Overview of density of states near the Fermi level and surface energy for films that contain lithium

I've put the density of states near the Fermi level and surface energy of 9 films that contain lithium into the table below. The figures come from LDA calculations run in SIESTA.

```
crystal,crystal structure,film,DOS within 0.2 eV of the Fermi level (states/eV per atom),surface energy (J/m²)
Li2ZnGe(110),F-43m,8.6 Å,0.1,1.0
Li4RhH4(001),I4/m,4.1 Å,0.2,0.9
LiZn(001),Fd-3m,7.4 Å,0.5,1.4
LiIr(11-20),WC type,7.9 Å,0.8,2.6
Li2InPd(110),F-43m,6.7 Å,0.5,1.2
Li2CuO2(010),Immm,3.6 Å,0.1,0.9
Li2RuSb2(010),Cmcm,7.0 Å,0.4,0.2
Li5In4(0001),P-3m1,8.8 Å,0.3,0.8
LiZrSiP(100),P4/nmm,5.3 Å,0.7,2.3
```

The surface energy ranges from 0.2 J/m² for Li2RuSb2(010) up to 2.6 J/m² for LiIr(11-20). There is a general tendency for the density of states near the Fermi level to be higher where the surface energy is higher. The trend breaks down for Li2ZnGe(110) and Li2RuSb2(010). Although Li2ZnGe(110) has the higher surface energy of the two (1.0 J/m² and 0.2 J/m²), its density of states near the Fermi level is lower than that of Li2RuSb2(010) (0.1 states/eV per atom and 0.4 states/eV per atom).